Table of density and mean nearest-neighbour distance for crystals of space group P-3m1 that contain oxygen

Using SIESTA with LDA+U, density and mean nearest-neighbour distance were calculated for 8 crystals of space group P-3m1 that contain oxygen. The table gives the results.

| crystal | density (g/cm³) | mean nearest-neighbour distance (Å) |
|---|---|---|
| TiGeO4 | 2.3 | 1.7533 |
| AlInCu2O4 | 6.0 | 1.8831 |
| Sr2NiPtO6 | 7.0 | 2.0323 |
| ScAlCu2O4 | 5.0 | 1.8675 |
| AlGaCu2O4 | 5.9 | 1.8610 |
| ScGaCu2O4 | 5.5 | 1.8742 |
| Ca2NiPtO6 | 6.2 | 1.9821 |
| ScInCu2O4 | 5.7 | 1.8928 |

The mean nearest-neighbour distance mostly follows the density: the higher the one, the larger the other, with some exceptions. AlGaCu2O4 and ScGaCu2O4 go against this: AlGaCu2O4 has the higher density (5.9 g/cm³ against 5.5 g/cm³), yet its mean nearest-neighbour distance is smaller, 1.8610 Å against 1.8742 Å.

Some of these crystals exist only on paper. Calculations like these cannot say which ones can be made.